Density, electronic permittivity, volume per atom and static permittivity of crystals of three elements

For 6 crystals of three elements, the density, electronic permittivity, volume per atom and static permittivity were calculated with PBE using Quantum ESPRESSO. The values are given below.

```
crystal,density (g/cm³),electronic relative permittivity,volume per atom (Å³),static relative permittivity
Zn2SeS (P-4m2),4.607,6.7,21.8,10.1
ScGaN2 (P3m1),4.496,6.6,13.2,13.2
ZnBeS2 (P-4m2),3.352,5.6,17.2,8.5
Si5GeN8 (I-4),3.832,4.9,10.1,9.8
GaAl3N4 (P3m1),3.922,4.8,10.9,9.2
Na2BrCl (R-3m),2.643,2.7,25.3,7.0
```

Where a crystal has a higher density than another, its static permittivity is in most cases higher as well. An exception is found for Zn2SeS and ScGaN2: Zn2SeS has the higher density of the two (4.607 g/cm³ against 4.496 g/cm³), yet its static permittivity is lower (10.1 against 13.2). In terms of density, Zn2SeS comes out on top with 4.607 g/cm³, and Na2BrCl at the bottom with 2.643 g/cm³.